The table lists the density and mean nearest-neighbour distance of 9 crystals of four elements, calculated with SevenNet-l3i5 in SevenNet. The column for the mean atomic mass is derived from the chemical formula of each crystal.

| crystal | structure | mean atomic mass (u) | density (g/cm³) | mean nearest-neighbour distance (Å) |
|---|---|---|---|---|
| Hf4TiCN4 | R3m | 83.0 | 11.988 | 2.238 |
| Hf2NbAlO8 | I-4 | 50.4 | 7.784 | 1.909 |
| Zr2Pb2N3F3 | Pmmm | 69.6 | 7.536 | 2.284 |
| Sr2HfRuO6 | P4/mmm | 55.1 | 6.853 | 2.182 |
| BaTi2PbO6 | R3m | 53.6 | 6.726 | 2.032 |
| MgCd2Hg3Te6 | P3m1 | 134.7 | 6.134 | 2.864 |
| LiZrSiAs | P4/nmm | 50.3 | 4.890 | 2.639 |
| Zn3BeSeS3 | R3m | 47.5 | 4.013 | 2.305 |
| KLiNb2O6 | C2 | 32.8 | 3.724 | 2.061 |

In general, a higher density goes with a higher mean atomic mass in this table, although the relation does not hold for every pair. Against this tendency, the mean atomic mass of Hf2NbAlO8 (50.4 u) is lower than that of MgCd2Hg3Te6 (134.7 u), even though the density of Hf2NbAlO8 (7.784 g/cm³) is higher than that of MgCd2Hg3Te6 (6.134 g/cm³). The volume per atom is 36.47 Å³ for MgCd2Hg3Te6 and 10.75 Å³ for Hf2NbAlO8. This difference is large enough to make MgCd2Hg3Te6 the less dense crystal despite its heavier atoms. Of the crystals listed, 3 contain hafnium. Their mean density is 8.875 g/cm³, against 5.504 g/cm³ for the remaining entries. Among the listed crystals, the density of Hf4TiCN4 is highest and that of KLiNb2O6 is lowest, with 11.988 g/cm³ and 3.724 g/cm³ respectively.